In this table you will find 7 crystals of space group P3m1 that contain germanium. I computed their Grüneisen parameter, basal-plane thermal expansion coefficient at 300 K and Poisson's ratio with PET-OMAD-S, running UPET 0.3.1.

```
crystal,Grüneisen parameter at 300 K,basal-plane thermal expansion coefficient at 300 K (×10⁻⁶/K),Poisson's ratio
BaGaGeH,1.65,8,0.2255
BaAlGeH,1.33,9,0.1983
CaGeBH,0.78,21,0.1416
SiGe,0.48,3,0.2504
Si2Ge,0.43,3,0.2534
Si7Ge,0.40,6,0.2557
Si5Ge,0.33,2,0.2575
```

At one end of the range in Poisson's ratio stands Si5Ge with 0.2575, at the other CaGeBH with 0.1416. As a rough rule, the higher the Poisson's ratio, the smaller the basal-plane thermal expansion coefficient at 300 K, with some exceptions. I would point to Si7Ge and SiGe as a case that goes against this. Although Si7Ge has the higher Poisson's ratio (0.2557, compared with 0.2504), its basal-plane thermal expansion coefficient at 300 K (6 ×10⁻⁶/K) is larger than that of SiGe (3 ×10⁻⁶/K).